Table of Fermi velocity and density of states near the Fermi level for crystals of three elements

We ran PBE calculations in CP2K 2026.2 for 10 crystals of three elements. The table shows the resulting Fermi velocity and density of states near the Fermi level. The crystal structures were relaxed beforehand with another method, PBEsol. The mean atomic mass is taken from the formula. It is not a result of the calculations.

```
crystal  structure  mean Fermi velocity (×10⁵ m/s)  mean atomic mass (u)  DOS within 0.2 eV of the Fermi level (states/eV per atom)
Ti2MnCo     P4/mmm                            2.64                 52.40                                                      0.447
AlCuPt        I4mm                            8.29                 95.20                                                      0.365
ZrNbC2        R-3m                            6.40                 52.04                                                      0.312
AlNiRu2    Heusler                            2.75                 71.95                                                      1.118
TiVCd         I4mm                            2.50                 70.41                                                      1.017
CuIrW2        Pmm2                            4.03                155.86                                                      0.638
Al2CoW      P4/mmm                            4.14                 74.18                                                      0.534
Zr2SiGe       Pmmm                            3.94                 70.79                                                      0.426
Mn2CoAu     P4/mmm                            5.54                 91.44                                                      0.437
HfNiSi2     P4/mmm                            4.97                 73.34                                                      0.464
```

Crystals with a higher density of states near the Fermi level tend to have a lower Fermi velocity. Take CuIrW2 and Ti2MnCo. The density of states near the Fermi level of CuIrW2 is higher (0.638 states/eV per atom vs. 0.447 states/eV per atom), but its Fermi velocity is higher (4.03 ×10⁵ m/s vs. 2.64 ×10⁵ m/s). This goes against the trend. The density of states near the Fermi level is highest for AlNiRu2 (1.118 states/eV per atom) and lowest for ZrNbC2 (0.312 states/eV per atom).